**Crystals of space group Pnma: density and band gap**

This table contains the density and band gap of 9 crystals of space group Pnma. All values were obtained from calculations with PBEsol in Quantum ESPRESSO.

```
crystal  density (g/cm³)  band gap (eV)
LiO                 2.36            2.0
HfSi               10.27            0.0
LiMgN               2.42            2.3
HfMoSi             10.34            0.0
PdSn                9.86            0.0
NbPdSi              8.49            0.0
Y3Ru                5.95            0.0
SrH2                3.48            2.9
MoGe2               8.62            0.0
```

As a general tendency, rather than a rule, the crystals with a higher density are those with a smaller band gap. SrH2 departs from this tendency: its density is higher than that of LiO (3.48 g/cm³ against 2.36 g/cm³), yet its band gap is larger (2.9 eV against 2.0 eV).